**Crystals that contain tellurium: band gap and Poisson's ratio**

The table below holds calculated values of band gap and Poisson's ratio for 8 crystals that contain tellurium. All of them come from vdW-DF-cx runs in SIESTA 5.4.2.

| crystal | band gap (eV) | Poisson's ratio |
|---|---|---|
| Cd4Te3Se (P-43m) | 0.638 | 0.394 |
| In2CdTe4 (I-4) | 0.721 | 0.293 |
| SnTe2 (R-3m) | 0.000 | 0.408 |
| YPbPTe (P4/mmm) | 0.000 | 0.262 |
| Zn4TeSe3 (P-43m) | 1.104 | 0.330 |
| CaZnTe2 (R-3m) | 0.516 | 0.318 |
| HfTe2 (CdI2 type) | 0.000 | 0.220 |
| Zn4Te3Se (P-43m) | 1.095 | 0.315 |

Knowing the Poisson's ratio tells us little about the band gap here. The Poisson's ratio barely separates CaZnTe2 (0.318) from Zn4Te3Se (0.315), while the band gap does: 0.516 eV against 1.095 eV. The Poisson's ratio peaks at 0.408 for SnTe2 and bottoms out at 0.220 for HfTe2.